Table of density, maximum zone-centre phonon frequency without LO shift, mean nearest-neighbour distance and minimum optical phonon frequency for crystals that contain selenium

The table below lists density, maximum zone-centre phonon frequency without LO shift, mean nearest-neighbour distance and minimum optical phonon frequency for 12 crystals that contain selenium. All values were calculated at the BEEF-vdW level with VASP 6.6.1.

| crystal | density (g/cm³) | max. phonon at Γ, no LO shift (cm⁻¹) | mean nearest-neighbour distance (Å) | min. optical phonon at Γ (cm⁻¹) |
|---|---|---|---|---|
| Mg2AlAgSe4 (I-42m) | 3.911 | 341 | 2.505 | 43.9 |
| ZrSe (WC type) | 6.940 | 228 | 2.763 | 222.4 |
| AlGaIn2Se4 (I-42m) | 4.827 | 352 | 2.639 | -26.9 |
| P2SeO2 (I4/mmm) | 4.369 | 448 | 2.220 | -423.4 |
| As2SeO2 (I4/mmm) | 5.765 | 421 | 2.328 | -213.5 |
| TiSe (WC type) | 6.059 | 276 | 2.613 | 251.4 |
| BaYSe2F (P4/mmm) | 4.787 | 391 | 2.724 | 45.4 |
| Y2Si2Se7 (C2/m) | 4.078 | 405 | 2.391 | -132.0 |
| VSe (WC type) | 6.845 | 292 | 2.527 | 284.0 |
| Zr3Te5Se (R3) | 5.761 | 213 | 2.827 | 62.7 |
| HfSe (WC type) | 10.911 | 208 | 2.733 | 204.8 |
| Sb2SeO2 (I4/mmm) | 6.651 | 397 | 2.472 | -97.0 |

- A higher maximum zone-centre phonon frequency without LO shift mostly goes with a smaller mean nearest-neighbour distance in this set.
- A counterexample is BaYSe2F against VSe: its maximum zone-centre phonon frequency without LO shift is higher (391 cm⁻¹ against 292 cm⁻¹), but its mean nearest-neighbour distance of 2.724 Å is larger than the 2.527 Å of VSe.
- In the series P2SeO2 2.220 Å, As2SeO2 2.328 Å, Sb2SeO2 2.472 Å, where one element is replaced by the next heavier member of its group, the mean nearest-neighbour distance rises monotonically.

Phonon frequencies are tabulated with imaginary values given a negative sign. Where a negative frequency appears, the structure is not stable in the form considered.